Crystals of space group Pmm2 that contain selenium: volumes per atom

We calculated the volumes per atom of 18 crystals of space group Pmm2 that contain selenium with PBEsol in VASP 6.6.1, and the results are listed below. The mean atomic mass is fixed by the formula, so it is not a calculated result like the rest.

```
crystal       volume per atom (Å³)  mean atomic mass (u)
Pb4TeSe2S                   29.130                143.30
Pb8Se5S3                    27.415                134.29
SnPbTeSe                    30.569                133.12
SnPb3TeSe2S                 28.450                132.24
Zn2Hg2Te2SeS                27.327                112.27
Ta2Se5                      25.500                108.11
TaInSeS                     21.712                101.70
TlCuSeS                     23.460                 94.74
Sn2SeS                      25.188                 87.11
KTlSeO                      27.104                 84.61
Zr3TiSe8                    25.662                 79.44
Ge3SnSe3S                   22.427                 75.70
InCuSeS                     22.402                 72.35
HfTi3Se5O3                  18.662                 63.75
MgSnSeS                     22.822                 63.51
GaCuSeS                     19.828                 61.08
ScCuSeS                     21.871                 54.88
AlCuSeS                     19.602                 50.39
```

Looking down the volume per atom column, the largest value belongs to SnPbTeSe (30.569 Å³) and the smallest to HfTi3Se5O3 (18.662 Å³). A higher mean atomic mass mostly goes with a larger volume per atom here, although the trend is not strict. Not every crystal fits, though. TaInSeS has a higher mean atomic mass than Zr3TiSe8 (101.70 u against 79.44 u), yet a smaller volume per atom (21.712 Å³ against 25.662 Å³). HfTi3Se5O3 is a further exception. Its mean atomic mass is higher than that of ScCuSeS (63.75 u against 54.88 u), yet its volume per atom is smaller than that of ScCuSeS (18.662 Å³ against 21.871 Å³).